Crystals of three elements compared by effective electron mass, effective hole mass and band gap

Here are 7 crystals of three elements. Their effective electron mass, effective hole mass and band gap were calculated with LAK in VASP. Relaxation was done separately, with PBE. Mean atomic masses are from the formulas, not from the runs.

```
crystal           electron mass (mₑ)  hole mass (mₑ)  band gap (eV)  mean atomic mass (u)
Ag3SbSe3 (R3c)                 0.458           0.444          1.067                  97.5
AlGa4As5 (R3m)                 0.073           0.158          1.255                  68.0
Lu2ZnS4 (spinel)               0.279           0.531          1.588                  77.7
GeSnO4 (P2_1/c)                0.221           1.520          1.750                  42.6
YAlN2 (I4_1/amd)               0.379           0.462          1.841                  36.0
Mg2Zn3Se5 (R3m)                0.173           0.460          2.446                  64.0
Zr3Si3N8 (R3)                  1.010           2.009          3.022                  33.6
```

At 3.022 eV, the band gap of Zr3Si3N8 is the largest here. The band gap of Ag3SbSe3, 1.067 eV, is the smallest. A higher mean atomic mass usually goes with a smaller band gap. An exception: Lu2ZnS4 has a higher mean atomic mass than AlGa4As5 (77.7 u, 68.0 u), and still its band gap is larger (1.588 eV, 1.255 eV).